Below are calculated values of density, volume per atom and minimum direct gap for 9 crystals that contain oxygen. The calculations used PBE+D3(BJ) in CP2K 2026.2.

```
crystal            density (g/cm³)  volume per atom (Å³)  minimum direct gap (eV)
AlHO2 (Pmmn)                   3.1                   8.1                     5.10
Mg4ZnO5 (I4/m)                 4.2                   9.7                     3.63
CaH2O2 (P-3m1)                 2.3                  10.7                     4.25
SiTeO4 (Cmmm)                  5.4                  11.3                     1.03
AgBiH4O4 (P2/m)                5.6                  11.4                     0.85
MgZn4O5 (R3m)                  5.0                  12.2                     0.94
CdSnO3 (Pnma)                  7.3                  12.7                     0.57
BaInBO3F2 (P-62c)              5.2                  13.8                     3.92
BaO (P4/nmm)                   5.9                  21.5                     3.04
```

In this table, the density tends to be higher where the volume per atom is larger. MgZn4O5 and SiTeO4 do not fit the tendency. The volume per atom is 12.2 Å³ for MgZn4O5 and 11.3 Å³ for SiTeO4. The density is 5.0 g/cm³ for MgZn4O5 and 5.4 g/cm³ for SiTeO4, so the density of MgZn4O5 is lower. BaInBO3F2 too goes against the tendency when set beside AgBiH4O4. It has the larger volume per atom of the two, 13.8 Å³ compared with 11.4 Å³ for AgBiH4O4. Its density, 5.2 g/cm³, is lower than the 5.6 g/cm³ found for AgBiH4O4. Density is mean atomic mass over volume per atom. In units of u and Å³, the factor 1.6605 converts the ratio to g/cm³. The volume per atom is largest for BaO, with 21.5 Å³. It is smallest for AlHO2, with 8.1 Å³. The mean volume per atom is 10.1 Å³ for the 3 crystals that contain hydrogen. It is 13.5 Å³ for the remaining ones.